Data brief: Fermi velocity and density of crystals of space group R-3m

This brief covers 8 crystals of space group R-3m. Their Fermi velocity and density were calculated with PBE, run in CP2K 2026.2. The mean atomic mass column follows directly from each formula and was not calculated.

```
crystal,mean Fermi velocity (×10⁵ m/s),mean atomic mass (u),density (g/cm³)
W2N,3.91,127,17.4
MgPt,7.66,110,11.0
HfNbC2,6.41,74,10.5
TiWSi2,4.02,72,7.5
ZrMoSi2,3.29,61,5.8
Ti2Ge,1.93,56,5.1
Zr2CN,8.13,52,6.8
LiMg,9.48,16,1.2
```

As a tendency, a higher density goes with a higher mean atomic mass. Compare Zr2CN with ZrMoSi2: the density is 6.8 g/cm³ against 5.8 g/cm³, so higher for Zr2CN, while the mean atomic mass of Zr2CN is lower, 52 u against 61 u. ZrMoSi2 is less dense than Zr2CN despite its heavier atoms, because they take up more room: 17.5 Å³ per atom against 12.7 Å³. Density is mean atomic mass over volume per atom, so the larger volume outweighs the extra mass.